For this table I ran Quantum ESPRESSO with PBEsol on 7 crystals that contain iron and took their mean nearest-neighbour distance and degree of spin polarisation near the Fermi level from the output.

```
crystal,structure,mean nearest-neighbour distance (Å),degree of spin polarisation (%)
Sr2FeMoO6,Fm-3m,2.1032,98
Y2Fe2S3O3,P-4m2,2.1339,60
FeCu,R-3m,2.4861,47
FeCoNiPt,P2/m,2.5403,58
FeCoNi3Pt3,P-4m2,2.5572,71
FeSn,P6/mmm,2.6245,22
Sr2FeWSe6,Fm-3m,2.6534,11
```

Sr2FeMoO6 comes out on top in degree of spin polarisation near the Fermi level at 98 %, while Sr2FeWSe6 sits at the bottom with 11 %. I see a general trend: a larger mean nearest-neighbour distance usually comes with a lower degree of spin polarisation near the Fermi level. Compare FeCoNi3Pt3 with FeCu. The mean nearest-neighbour distance of FeCoNi3Pt3 is 2.5572 Å, that of FeCu 2.4861 Å, but the degree of spin polarisation near the Fermi level of FeCoNi3Pt3, 71 %, is higher than that of FeCu, 47 %.